**A survey of net spin moment per atom and density of states near the Fermi level in crystals of space group P-6m2**

Here we compare 7 crystals of space group P-6m2 in terms of their net spin moment per atom and density of states near the Fermi level. The values were computed with LDA, using CP2K. All structures were first relaxed with PBE and then used as they were. The mean atomic mass is not a result of the calculations. It follows directly from the chemical formula.

```
crystal    net moment per atom (μB)  mean atomic mass (u)  DOS within 0.2 eV of the Fermi level (states/eV per atom)
Cr2BiP                          1.5                  86.0                                                        0.5
Cr6GaBi                         0.1                  73.8                                                        1.1
Cr2SbP                          1.2                  64.2                                                        0.8
Cr2AsP                          1.1                  52.5                                                        0.7
Co4GeBi                         0.0                  86.2                                                        1.2
Mn2BiSb                         1.7                 110.2                                                        0.5
Cr3Fe3Pb2                       0.0                  92.2                                                        2.0
```

On the whole, the net spin moment per atom is smaller in crystals whose density of states near the Fermi level is higher, although not in every case. A counterexample is provided by Cr2SbP and Cr2AsP. With a density of states near the Fermi level of 0.8 states/eV per atom, Cr2SbP lies above Cr2AsP at 0.7 states/eV per atom, but its net spin moment per atom, at 1.2 μB, is larger than the 1.1 μB found for Cr2AsP. The 3 crystals that contain phosphorus have a mean net spin moment per atom of 1.3 μB, the others one of 0.5 μB.